The table collects calculated density of states near the Fermi level, density, Fermi velocity and lattice parameter a for 10 crystals with the fcc structure. The method was LDA, and the program VASP 6.6.1.

```
crystal,DOS within 0.2 eV of the Fermi level (states/eV per atom),density (g/cm³),mean Fermi velocity (×10⁵ m/s),a (Å)
Mg,0.5,1.85,11.0,4.436
Li,0.5,0.60,7.7,4.250
Sn,0.5,7.63,15.3,4.692
Yb,0.6,8.47,2.8,5.140
Re,0.8,21.33,7.6,3.871
Ru,1.0,12.73,7.1,3.750
Ta,1.2,16.84,5.9,4.148
Fe,1.6,9.64,3.9,3.377
Ti,1.6,4.97,3.8,3.999
Ni,1.7,9.71,2.8,3.425
```

By and large, the density of states near the Fermi level falls as the lattice parameter a rises in this table, so that a larger lattice parameter a usually means a lower density of states near the Fermi level. An exception is Yb: its lattice parameter a is larger than that of Mg (5.140 Å against 4.436 Å), yet its density of states near the Fermi level is higher (0.6 states/eV per atom against 0.5 states/eV per atom).

Ta and Re also run against the tendency. Although the lattice parameter a of Ta is larger (4.148 Å, compared with 3.871 Å for Re), its density of states near the Fermi level is higher, at 1.2 states/eV per atom as opposed to 0.8 states/eV per atom. The lattice parameter a ranges from 3.377 Å for Fe to 5.140 Å for Yb.